Computed outward shift of the neighbours, maximum shift of a host atom and defect formation energy of point defects in crystals that contain oxygen

We calculated the outward shift of the neighbours, maximum shift of a host atom and defect formation energy of 6 point defects in crystals that contain oxygen with PET-MAD-S 1.6, using UPET 0.3.1, and collected the results in the table below.

| crystal | crystal structure | defect | mean outward shift of neighbours (Å) | max. shift of a host atom (Å) | defect formation energy (eV) |
|---|---|---|---|---|---|
| HfTiO4 | P-42_1m | Ti-on-Hf antisite, cell of 24 atoms | -0.081 | 0.2 | 1.408 |
| HfSn3O8 | Cmmm | Hf-on-Sn antisite (site 1 of 2), cell of 24 atoms | 0.014 | 0.0 | -5.580 |
| CuO | P4_2/mmc | O vacancy, cell of 31 atoms | -0.125 | 0.1 | 0.835 |
| BaSrGe2O6 | P4/mmm | Ge-on-Sr antisite, cell of 40 atoms | 0.002 | 0.1 | 6.129 |
| MgO | rock salt | O vacancy, cell of 53 atoms | -0.021 | 0.0 | 1.920 |
| HfO2 | P2_1/c | O vacancy (3-fold site), cell of 23 atoms | -0.024 | 0.1 | 1.746 |

The calculations placed the Ge-on-Sr antisite in BaSrGe2O6 at the top of the range in defect formation energy, with 6.129 eV, and the Hf-on-Sn antisite in HfSn3O8 at the bottom, with -5.580 eV. Within this set of crystals, the outward shift of the neighbours showed no clear dependence on the defect formation energy. For the 3 crystals that contain hafnium, the mean defect formation energy came to -0.809 eV. For the remaining crystals it came to 2.961 eV.